Crystals of two elements: formation energy, density of states near the Fermi level, volume per atom and density

The table below lists the formation energy, density of states near the Fermi level, volume per atom and density of 10 crystals of two elements. I calculate all values with PBEsol in GPAW.

| crystal | structure | formation energy (eV/atom) | DOS within 0.2 eV of the Fermi level (states/eV per atom) | volume per atom (Å³) | density (g/cm³) |
|---|---|---|---|---|---|
| FeW3 | Fm-3m | 0.1604 | 0.610 | 14.62 | 17.3 |
| Al2W | I4/mmm | 0.0579 | 0.800 | 15.15 | 8.7 |
| IrRu | P-3m1 | -0.0192 | 0.863 | 13.69 | 17.8 |
| AgAu | R-3m | -0.0458 | 0.273 | 16.93 | 14.9 |
| NbMo3 | Cmmm | -0.0591 | 0.504 | 15.78 | 10.0 |
| InAu | CsCl type | -0.1184 | 0.447 | 20.00 | 12.9 |
| LiIr | WC type | -0.1548 | 0.623 | 13.24 | 12.5 |
| CuO | zinc blende | -0.4138 | 1.155 | 11.18 | 5.9 |
| HfSi | Pnma | -0.8965 | 0.226 | 16.78 | 10.2 |
| VS | WC type | -1.0504 | 0.734 | 12.86 | 5.4 |

Of all the crystals here, InAu comes out with the largest volume per atom (20.00 Å³), while CuO has the smallest (11.18 Å³). I see a tendency for the volume per atom to be smaller in crystals whose density of states near the Fermi level is higher.

Al2W and LiIr go against this: Al2W has the higher density of states near the Fermi level (0.800 states/eV per atom against 0.623 states/eV per atom), yet its volume per atom is larger, 15.15 Å³ against 13.24 Å³. IrRu and VS break the trend too: IrRu has the higher density of states near the Fermi level (0.863 states/eV per atom against 0.734 states/eV per atom), yet its volume per atom of 13.69 Å³ is larger than the 12.86 Å³ of VS.